**Single layers and their calculated electron affinity, ionisation energy and band gap**

For 17 single layers, the electron affinity, ionisation energy and band gap given below were calculated at the LDA level using GPAW. Prior to these calculations, all structures were relaxed using PBE+D3(BJ).

| crystal | electron affinity (eV) | ionisation energy (eV) | band gap (eV) |
|---|---|---|---|
| Na2SnH6O6 | 2.379 | 6.204 | 3.825 |
| YIO | 3.075 | 6.458 | 3.383 |
| InBr3 | 4.315 | 7.097 | 2.782 |
| Li3AlGa2S6 | 4.383 | 7.020 | 2.637 |
| BiClO | 4.904 | 7.451 | 2.548 |
| CdPbI4 | 3.774 | 6.122 | 2.348 |
| Sb2SeSI2 | 4.388 | 5.992 | 1.605 |
| GaTe | 4.113 | 5.569 | 1.456 |
| Pt2SnSe6 | 4.619 | 5.599 | 0.981 |
| Bi4Se5S | 5.343 | 6.123 | 0.780 |
| Sb6Te8S | 4.329 | 4.997 | 0.668 |
| Sb4Te5Se | 4.314 | 4.956 | 0.642 |
| BiSb3Te4Se2 | 4.622 | 5.252 | 0.630 |
| Sb4Se3S3 | 5.055 | 5.569 | 0.514 |
| ZrHf2Se3S3 | 5.433 | 5.921 | 0.488 |
| Zr2Hf2Se3S5 | 5.585 | 6.016 | 0.431 |
| HfSnS4 | 6.583 | 6.680 | 0.161 |

Among the crystals listed, Na2SnH6O6 has the largest band gap (3.825 eV) and HfSnS4 the smallest (0.161 eV). In general, the band gap is smaller where the electron affinity is larger, although the trend is not strict. The tendency does not hold for BiClO compared with Sb4Te5Se. Although the electron affinity of BiClO is larger, 4.904 eV as opposed to 4.314 eV, its band gap of 2.548 eV is larger than the 0.642 eV of Sb4Te5Se.